# Point defects in crystals that contain carbon and their calculated density of states near the Fermi level, maximum shift of a host atom and outward shift of the neighbours

The table below lists 13 point defects in crystals that contain carbon with their density of states near the Fermi level, maximum shift of a host atom and outward shift of the neighbours. All of these values come from PBEsol calculations run in VASP.

| crystal | crystal structure | defect | DOS within 0.4 eV of the Fermi level (states/eV per atom) | max. shift of a host atom (Å) | mean outward shift of neighbours (Å) |
|---|---|---|---|---|---|
| WSiC2 | P3m1 | C-on-Si antisite (site 2 of 2), cell of 32 atoms | 0.35 | 0.2 | -0.22 |
| TaNbC2 | R-3m | Nb-on-Ta antisite, cell of 28 atoms | 0.34 | 0.0 | 0.02 |
| Hf2Ti6CN7 | I4/mmm | N vacancy (site 2 of 3), cell of 31 atoms | 0.38 | 0.1 | 0.04 |
| HfTaC2 | R-3m | C vacancy (next to 6 Hf), cell of 31 atoms | 0.27 | 0.1 | 0.06 |
| MoSi4C5 | P3m1 | C vacancy (site 3 of 5), cell of 39 atoms | 0.25 | 0.1 | 0.06 |
| HfNb3C4 | R-3m | C vacancy (next to 6 Nb), cell of 31 atoms | 0.32 | 0.1 | 0.06 |
| Ta3Nb2C5 | C2/m | C vacancy (site 2 of 3), cell of 29 atoms | 0.35 | 0.1 | 0.08 |
| Zr4C3N | Pm-3m | C vacancy, cell of 31 atoms | 0.23 | 0.1 | 0.08 |
| Si2Ge3C | Cm | Ge-on-Si antisite (next to 2 C), cell of 36 atoms | 0.10 | 0.1 | 0.10 |
| Si3GeSnC3 | P3m1 | Si vacancy (site 2 of 3), cell of 31 atoms | 0.13 | 0.4 | 0.11 |
| ZrHf3C2N2 | Pmm2 | Hf vacancy (site 3 of 3), cell of 31 atoms | 0.16 | 0.1 | 0.11 |
| Si4SnC | P3m1 | Sn-on-Si antisite (next to 1 Si and 3 Sn), −1.6% biaxial strain in the (0001) plane, cell of 24 atoms | 0.27 | 0.3 | 0.20 |
| Si5C | Imm2 | Si vacancy (next to 1 C), cell of 29 atoms | 0.18 | 0.5 | 0.29 |

The outward shift of the neighbours is largest for the Si vacancy in Si5C (0.29 Å) and smallest for the C-on-Si antisite in WSiC2 (-0.22 Å). Roughly speaking, the crystals with the larger outward shift of the neighbours are the ones with the lower density of states near the Fermi level, though there are exceptions. One pair that breaks the pattern is the Sn-on-Si antisite in Si4SnC and the Ge-on-Si antisite in Si2Ge3C. The outward shift of the neighbours of the Sn-on-Si antisite in Si4SnC is 0.20 Å and that of the Ge-on-Si antisite in Si2Ge3C is 0.10 Å, yet the density of states near the Fermi level of the Sn-on-Si antisite in Si4SnC, 0.27 states/eV per atom, is higher than the 0.10 states/eV per atom of the Ge-on-Si antisite in Si2Ge3C.